## Results for crystals of space group Fm-3m: band gaps

The band gaps of 7 crystals of space group Fm-3m were computed at the HSE06 level with the unnamed plane-wave code. The table below gives the results. The calculations used structures relaxed beforehand with PBEsol. The mean atomic mass in the table was not a calculated result but followed from the formula.

```
crystal	mean atomic mass (u)	band gap (eV)
TiCd2SiO6	39.7	2.09
Mg2ZrTiO6	28.4	2.52
Pr2TiCoO6	48.5	0.00
K2TaSbO6	47.7	4.40
Cs2GePbCl6	75.8	1.90
Rb2SnCl6	55.8	3.85
Sr2HfSnO6	56.8	5.81
```

The largest band gap in the table belonged to Sr2HfSnO6 (5.81 eV), the smallest to Pr2TiCoO6 (0.00 eV). Across the entries, the band gap and the mean atomic mass varied without a clear pattern between them. For the 3 entries that contain titanium, the mean band gap came to 1.54 eV. For the others it came to 3.99 eV.